A comparison of ionisation energy and electron affinity in films that contain indium

Listed below are the ionisation energy and electron affinity of 9 films that contain indium, as obtained from calculations at the vdW-DF-C09 level with SIESTA 5.4.2. The geometries were taken from an earlier relaxation with PBEsol.

| crystal | crystal structure | film | ionisation energy (eV) | electron affinity (eV) |
|---|---|---|---|---|
| In2O3(100) | Pbcn | 11.9 Å | 5.95 | 4.96 |
| AlInCu2O4(010) | C2/m | 6.1 Å | 4.96 | 4.42 |
| GaInSbN(11-20) | R3m | 7.7 Å | 4.39 | 4.28 |
| RbInS2(110) | I-42d | 7.8 Å | 4.63 | 2.49 |
| GaIn2As3(010) | Cc | 6.3 Å | 4.99 | 4.66 |
| Sc3In2N5(110) | I4/mmm | 9.1 Å | 4.11 | 3.33 |
| GaInO3(0001) | R-3 | 9.4 Å | 6.50 | 4.61 |
| GaIn2AsP2(010) | Imm2 | 6.1 Å | 4.82 | 4.39 |
| InBAsP(11-20) | P3m1 | 3.7 Å | 5.37 | 4.29 |

A positive relation between ionisation energy and electron affinity is apparent. Crystals whose ionisation energy is higher generally have a larger electron affinity, though not in every case. An exception is InBAsP(11-20). Its ionisation energy (5.37 eV) is higher than that of AlInCu2O4(010) (4.96 eV), yet its electron affinity, 4.29 eV, is smaller than the 4.42 eV of AlInCu2O4(010). Averaged over the 3 crystals that contain oxygen, the ionisation energy is 5.80 eV. The remaining crystals average 4.72 eV.